A table of volume per atom, formation energy, minimum direct gap and density for crystals that contain copper

We start with a table of 10 crystals that contain copper. Its columns show the volume per atom, formation energy, minimum direct gap and density, each calculated with the unnamed code at the PBEsol level.

```
crystal       structure  volume per atom (Å³)  formation energy (eV/atom)  minimum direct gap (eV)  density (g/cm³)
CuScO2             R-3m                  12.5                     -2.4143                      2.2              4.7
CuBS2             I-42d                  13.8                     -0.4290                      1.6              4.2
CuCNO            P6_3mc                  12.0                     -0.0896                      1.4              3.7
YCuTe2            I-42d                  31.9                     -0.6264                      1.2              5.3
CuI         zinc blende                  26.2                     -0.2748                      1.2              6.0
YCu3Te3             R-3                  22.8                     -0.4950                      1.0              6.9
GaCu2BiSe4          I-4                  24.2                     -0.2697                      1.0              6.2
Al2CuAsS2         I-4m2                  19.6                     -0.6694                      0.9              3.6
Cu4PbP10            R3m                  18.2                     -0.1387                      0.9              4.7
CuAgCl2            P3m1                  21.3                     -0.3997                      0.3              4.7
```

The density and the volume per atom tend to rise together in this table, although not without exception. Not every pair follows this. The volume per atom of CuScO2 (12.5 Å³) is smaller than that of Al2CuAsS2 (19.6 Å³), even though CuScO2 has a higher density, 4.7 g/cm³ against 3.6 g/cm³. A useful rule is that density equals the mean atomic mass divided by the volume per atom. For a mass in u and a volume in Å³, multiply by 1.6605 to obtain g/cm³. Of the crystals in the table, YCuTe2 has the largest volume per atom, at 31.9 Å³, and CuCNO has the smallest, at 12.0 Å³.